The table below lists the change in volume per atom and distance to the site's neighbours of 14 indium-doped crystals, all calculated with r2SCAN in the unnamed plane-wave code.

| crystal | crystal structure | defect | change in volume (%) | mean distance to neighbours (Å) |
|---|---|---|---|---|
| CdAs2 | I4_122 | In-doped, cell of 24 atoms | 1.64 | 2.8247 |
| CuAgHgGeTe4 | I-4 | In-doped, cell of 32 atoms | 1.02 | 2.7917 |
| MgPb5Se4S2 | C2/m | In-doped, cell of 48 atoms | -0.51 | 3.0175 |
| ZnSiN2 | I-42d | In-doped, cell of 32 atoms | 2.86 | 2.1602 |
| La3SnO3 | C2/m | In-doped, cell of 28 atoms | -0.16 | 3.8793 |
| GaAs | wurtzite | In-doped, cell of 36 atoms | 1.32 | 2.5959 |
| Ag5HgSn2 | Pm | In-doped, cell of 32 atoms | -0.43 | 3.0142 |
| K2RuMoO6 | P4/mmm | In-doped, cell of 40 atoms | 3.88 | 2.1091 |
| MgF2 | P4_2/mnm | In-doped, cell of 24 atoms | 7.00 | 2.2422 |
| CdPbSeS | R3m | In-doped, cell of 28 atoms | -0.65 | 2.7210 |
| HgSe | zinc blende | In-doped, cell of 32 atoms | 0.89 | 2.6334 |
| GaCuHg2S4 | I-4 | In-doped, cell of 32 atoms | 1.03 | 2.5226 |
| Ti3TaSi3Ge | Pmm2 | In-doped, cell of 32 atoms | 1.15 | 2.8602 |
| TaAl3 | I4/mmm | In-doped, cell of 36 atoms | 1.15 | 2.8722 |

A larger change in volume per atom usually goes together with a smaller distance to the site's neighbours in this table. A case that does not fit is that of In-doped CdAs2 and In-doped GaCuHg2S4. The change in volume per atom is 1.64 % for In-doped CdAs2 and 1.03 % for In-doped GaCuHg2S4, and the distance to the site's neighbours is 2.8247 Å and 2.5226 Å, so the crystal with the larger change in volume per atom here has the larger distance to the site's neighbours. In this set, In-doped MgF2 stands at the top in change in volume per atom, with 7.00 %, and In-doped CdPbSeS at the bottom, with -0.65 %.